# Crystals that contain tantalum and their calculated densities of states near the Fermi level

The table below lists the densities of states near the Fermi level of 11 crystals that contain tantalum, calculated with PBE in VASP 6.6.1. The crystal structures used in these calculations had previously been relaxed with PBEsol. It should be kept in mind that the mean atomic mass follows from the formula and is therefore not an outcome of the calculations.

| crystal | mean atomic mass (u) | DOS within 0.2 eV of the Fermi level (states/eV per atom) |
|---|---|---|
| Ta2N3 (P-3m1) | 81 | 0.38 |
| TaGe2 (P6_222) | 109 | 0.38 |
| Ta2BP (R-3m) | 101 | 0.37 |
| Ti3TaSi4 (Pmmm) | 55 | 0.60 |
| TaNbN2 (P-6m2) | 75 | 0.07 |
| TaSi3C4 (P3m1) | 39 | 0.30 |
| Ta2NbC3 (Immm) | 82 | 0.31 |
| TaVS5 (Pm) | 56 | 0.48 |
| TiTaCo6 (P4/mmm) | 73 | 1.09 |
| TaNb2P3 (I4/mmm) | 77 | 0.77 |
| TiTa2CrW2 (C2/m) | 138 | 0.44 |

Of the crystals in the table, TiTaCo6 has the highest density of states near the Fermi level (1.09 states/eV per atom) and TaNbN2 the lowest (0.07 states/eV per atom). There is no evident relation in this table between the mean atomic mass of a crystal and its density of states near the Fermi level. Among the 3 crystals that contain titanium, the density of states near the Fermi level averages 0.71 states/eV per atom, whereas the remaining crystals average 0.38 states/eV per atom.